Crystals that contain tantalum: volume per atom and maximum zone-centre phonon frequency without LO shift

Each row of the table is one of 11 crystals that contain tantalum. The columns give the volume per atom and maximum zone-centre phonon frequency without LO shift from PBEsol calculations. The unnamed code was used for all of them.

```
crystal	volume per atom (Å³)	max. phonon at Γ, no LO shift (cm⁻¹)
TiTaSi2Ge2 (C2)	14.837	376
Ta3Si (Pm-3n)	16.312	264
TaSi2 (P6_222)	14.300	410
Ta2NbVC4 (P4/mmm)	10.520	657
TaBe2 (cubic Laves)	11.298	648
Ta2NbCN2 (P3m1)	10.833	681
TaNb4Ru5 (C2/m)	15.466	247
TaAlPb2O6 (Fm-3m)	11.990	823
Ta2NbN3 (P-6)	11.237	689
TaV2MoGe2 (P4mm)	14.597	323
Ta2NbMo3 (P4/mmm)	16.300	256
```

The maximum zone-centre phonon frequency without LO shift and the volume per atom tend to move in opposite directions. A higher maximum zone-centre phonon frequency without LO shift mostly comes with a smaller volume per atom. An exception appears with TaAlPb2O6 and Ta2NbVC4. Of the two, TaAlPb2O6 has the higher maximum zone-centre phonon frequency without LO shift: 823 cm⁻¹ versus 657 cm⁻¹. Its volume per atom, however, is larger: 11.990 Å³ versus 10.520 Å³. The mean maximum zone-centre phonon frequency without LO shift is 350 cm⁻¹ for the 3 crystals that contain silicon. It is 540 cm⁻¹ for the others. The highest maximum zone-centre phonon frequency without LO shift in the table is that of TaAlPb2O6. The lowest is that of TaNb4Ru5.